# Results for point defects in crystals that contain nitrogen: defect formation energy, density of states near the Fermi level and maximum shift of a host atom

The values below are defect formation energy, density of states near the Fermi level and maximum shift of a host atom of 13 point defects in crystals that contain nitrogen, computed with LDA as implemented in VASP.

```
crystal   crystal structure                                                                       defect  defect formation energy (eV)  DOS within 0.4 eV of the Fermi level (states/eV per atom)  max. shift of a host atom (Å)
TaNb2N3               P-6m2                                          Nb-on-Ta antisite, cell of 24 atoms                         −0.03                                                      0.118                          0.009
ZrHfCN                  R3m                                                 Zr vacancy, cell of 27 atoms                          6.01                                                      0.170                          0.124
Ta2NbN3                 P-6                                   Ta vacancy (6-fold site), cell of 35 atoms                          4.64                                                      0.202                          0.105
ZrNbCN                  R3m                                          Zr-on-Nb antisite, cell of 28 atoms                         −0.95                                                      0.305                          0.034
HfNbCN                  R3m                                             B interstitial, cell of 29 atoms                          3.43                                                      0.313                          0.498
Ti2CN                  R-3m  N-on-C antisite, +1.5% biaxial strain in the (0001) plane, cell of 28 atoms                         −2.48                                                      0.326                          0.009
ZrHfTiN3               P3m1                                             B interstitial, cell of 25 atoms                          5.70                                                      0.335                          0.560
W2MoN3                P-6m2                                             C interstitial, cell of 25 atoms                          3.56                                                      0.377                          0.517
WMo3N4                P-6m2                                   Mo vacancy (site 2 of 2), cell of 31 atoms                          0.27                                                      0.378                          0.097
ZrHfMoN3               P3m1                                   Zr vacancy (site 1 of 2), cell of 47 atoms                          2.69                                                      0.381                          0.072
WMoN2                  Pmm2                                                 Mo vacancy, cell of 31 atoms                         −0.92                                                      0.435                          0.091
Cu2IN                 I-4m2                                                 Cu vacancy, cell of 35 atoms                          1.74                                                      0.623                          0.206
ZrTiN                Pmn2_1                                                 Zr vacancy, cell of 23 atoms                          3.89                                                      0.670                          0.112
```

The 4 crystals that contain hafnium have a mean maximum shift of a host atom of 0.314 Å, the others a mean of 0.131 Å. Crystals with a larger maximum shift of a host atom mostly have a higher defect formation energy as well, though not without exception. The B interstitial in HfNbCN has a larger maximum shift of a host atom than the Ta vacancy in Ta2NbN3 (0.498 Å against 0.105 Å), yet its defect formation energy is lower: 3.43 eV against 4.64 eV.

All defects are neutral. Their energies are given for atoms exchanged with the pure elements.